Band gaps for a set of crystals that contain bismuth

The band gaps of 10 crystals that contain bismuth were computed with the unnamed code, using HSE03, and are shown in the following table. Before these calculations, all structures were relaxed with PBE+D3(BJ). One column, the mean atomic mass, comes from the formula rather than from the calculations.

| crystal | structure | mean atomic mass (u) | band gap (eV) |
|---|---|---|---|
| BiSbTe3 | R3m | 142.7 | 0.32 |
| Bi3SbTe3Se3 | R3m | 136.8 | 0.39 |
| Bi3SbTe3Se3 | Pm | 136.8 | 0.61 |
| LaBiTe2O | P4/nmm | 123.8 | 0.83 |
| Sc2Bi2Te3Se3 | Cm | 112.8 | 0.67 |
| Bi4Se3O3 | C2 | 112.1 | 0.77 |
| BiSb3Te2Se3S | Cm | 109.8 | 0.43 |
| LaBiSe2O | P4/nmm | 104.4 | 1.08 |
| Bi4S3O3 | C2 | 98.0 | 1.14 |
| LaBiS2O | P4/nmm | 85.6 | 1.18 |

The largest band gap in the table belongs to LaBiS2O, at 1.18 eV. The smallest belongs to BiSbTe3, at 0.32 eV. If one sorts the crystals by band gap, the mean atomic mass mostly moves the other way: a larger band gap tends to come with a lower mean atomic mass. The tendency does not hold for LaBiTe2O and BiSb3Te2Se3S. With 0.83 eV against 0.43 eV, LaBiTe2O has the larger band gap, but with 123.8 u against 109.8 u, its mean atomic mass is higher. If we separate the 5 crystals that contain oxygen from the rest, their mean band gap is 1.00 eV, against 0.48 eV for the rest. Going down a group in the series LaBiS2O 1.18 eV, LaBiSe2O 1.08 eV, LaBiTe2O 0.83 eV, the band gap decreases at every step.